Tabulated are calculated mean nearest-neighbour distance, density and minimum optical phonon frequency (PET-MAD-S 1.6, UPET) for 14 elemental crystals.

| crystal | mean nearest-neighbour distance (Å) | density (g/cm³) | min. optical phonon at Γ (cm⁻¹) |
|---|---|---|---|
| C (R-3) | 1.486 | 3.534 | 760.0 |
| Si (Ia-3) | 2.325 | 2.541 | 176.4 |
| Si (R-3) | 2.355 | 2.564 | 144.1 |
| Sb (R-3m) | 2.915 | 6.379 | 118.9 |
| Zr (P6/mmm) | 2.996 | 6.519 | 110.6 |
| Si (I4_1/amd) | 2.485 | 3.061 | 92.0 |
| Te (P3_121) | 2.831 | 5.802 | 84.4 |
| Te (P3_221) | 2.831 | 5.801 | 83.2 |
| Re (P6_3/mmc) | 2.745 | 20.967 | 82.1 |
| Ge (Ia-3) | 2.433 | 5.688 | 79.8 |
| Ga (Cmce) | 2.492 | 6.037 | 75.6 |
| In (Cmce) | 2.845 | 6.649 | 44.6 |
| In (I4_1/amd) | 3.033 | 7.085 | −27.2 |
| Nb (P6/mmm) | 2.663 | 8.351 | −148.9 |

C has the highest minimum optical phonon frequency (760.0 cm⁻¹), Nb the lowest (−148.9 cm⁻¹). Crystals with a higher minimum optical phonon frequency mostly have a lower density. The trend does not hold for Zr and Ge: with a higher minimum optical phonon frequency (110.6 cm⁻¹ against 79.8 cm⁻¹), Zr has a higher density (6.519 g/cm³ against 5.688 g/cm³). Te (P3_221) and Re have nearly the same minimum optical phonon frequency (83.2 cm⁻¹ and 82.1 cm⁻¹) but clearly different densities (5.801 g/cm³ and 20.967 g/cm³).

Negative entries in the phonon table denote imaginary frequencies and indicate that the structure is unstable in this form.